Calculated mean nearest-neighbour distance and formation energy of crystals of space group Cmc2_1 that contain oxygen

For 15 crystals of space group Cmc2_1 that contain oxygen, the mean nearest-neighbour distance and formation energy have been calculated with SevenNet-l3i5, using SevenNet. The results are collected in the table below. The mean atomic mass listed in the table is not a result of the calculations but follows directly from the chemical formula.

```
crystal,mean nearest-neighbour distance (Å),formation energy (eV/atom),mean atomic mass (u)
CuGeO2,1.899,-0.736,42
ZnGeO2,1.926,-1.113,43
Cu2SiO3,1.721,-1.454,34
MgZnCdO3,2.034,-1.679,42
SiAs2O5,1.737,-1.696,32
SiSb2O5,1.831,-1.821,44
TaGaO4,1.903,-2.241,52
Al4CO4,1.818,-2.316,20
BaSrSnO4,2.219,-2.348,58
TaAlO4,1.848,-2.705,45
TiTaO4,1.936,-2.724,49
Sr2Nb2O7,2.036,-2.857,43
LuTaO4,2.006,-3.198,70
LaTaO4,2.040,-3.245,64
La2Zr2O7,2.142,-3.396,52
```

- Crystals with a larger mean nearest-neighbour distance tend to have a higher mean atomic mass as well, although the relation is not strict.
- Sr2Nb2O7 and TaGaO4 form an exception: the larger mean nearest-neighbour distance belongs to Sr2Nb2O7 (2.036 Å, compared with 1.903 Å), whereas its mean atomic mass (43 u) is lower than that of TaGaO4 (52 u).
- The largest mean nearest-neighbour distance in the table belongs to BaSrSnO4 (2.219 Å), the smallest to Cu2SiO3 (1.721 Å).
- Although the mean nearest-neighbour distance of MgZnCdO3 (2.034 Å) is close to that of LaTaO4 (2.040 Å), their mean atomic masses differ markedly, at 42 u and 64 u.